**Band gap and ionisation energy across a set of films that contain silicon**

The table below gives the band gap and ionisation energy of 10 films that contain silicon, calculated with AM05 in SIESTA 5.4.2. The structures used here had already been relaxed with another method, PBEsol.

```
crystal         crystal structure              film  band gap (eV)  ionisation energy (eV)
Lu2Si2O7(110)                C2/m            15.9 Å           4.25                    6.48
Si3N4(0001)                P6_3/m             7.3 Å           1.79                    5.65
SiC(110)              zinc blende  15.4 Å, H-capped           1.55                    4.95
SiSn(010)                      Cm   6.3 Å, H-capped           1.31                    4.54
Si3Ge2(001)                  C2/m  10.6 Å, H-capped           1.27                    4.73
CdSiCS(11-20)                P3m1             6.7 Å           0.96                    4.59
SiGeAs2O(010)                  Cc             6.3 Å           0.93                    4.98
SiGe(10-10)              wurtzite  10.1 Å, H-capped           0.90                    4.27
Si3Ge2C(11-20)               P3m1             3.6 Å           0.53                    4.78
SnGeSiC(11-20)               P3m1             7.4 Å           0.33                    4.45
```

You will see that band gap and ionisation energy tend to rise together: where the band gap is larger, the ionisation energy is mostly higher as well. The tendency does not hold everywhere. Take SiSn(010) and SiGeAs2O(010): SiSn(010) has the larger band gap, 1.31 eV against 0.93 eV, but its ionisation energy of 4.54 eV is lower than the 4.98 eV of SiGeAs2O(010).